# Results for point defects in crystals that contain bromine: substitution energy and maximum gap near the Fermi level

This table contains substitution energy and maximum gap near the Fermi level of 7 point defects in crystals that contain bromine, computed at the PBE level with the unnamed plane-wave code.

| crystal | crystal structure | defect | substitution energy (eV) | max. gap near the Fermi level (eV) |
|---|---|---|---|---|
| Ag4Br3Cl | Pm-3m | Zn-doped, cell of 32 atoms | 0.29 | 0.45 |
| Ag3Br2Cl | P-3m1 | Mg-doped, cell of 24 atoms | -1.67 | 0.69 |
| KBa2AsBr2 | P-6m2 | Sr-doped, cell of 24 atoms | 0.17 | 1.06 |
| AuBr | Fddd | Se-doped, +2% biaxial strain in the (110) plane, cell of 32 atoms | 0.85 | 1.57 |
| CdBr2 | – | Ga-doped, sheet, cell of 36 atoms | 1.13 | 1.73 |
| SrHBr | P4/nmm | Te-doped, cell of 48 atoms | 2.92 | 2.86 |
| Cs2BrCl | R-3m | S-doped, cell of 28 atoms | 3.13 | 3.40 |

In general, the maximum gap near the Fermi level is larger where the substitution energy is higher. One exception is given by Zn-doped Ag4Br3Cl and Mg-doped Ag3Br2Cl, with values of substitution energy of 0.29 eV and -1.67 eV and values of maximum gap near the Fermi level of 0.45 eV and 0.69 eV. Here the crystal with the higher substitution energy, Zn-doped Ag4Br3Cl, has the smaller maximum gap near the Fermi level. The maximum gap near the Fermi level is largest for S-doped Cs2BrCl and smallest for Zn-doped Ag4Br3Cl, with values of 3.40 eV and 0.45 eV respectively.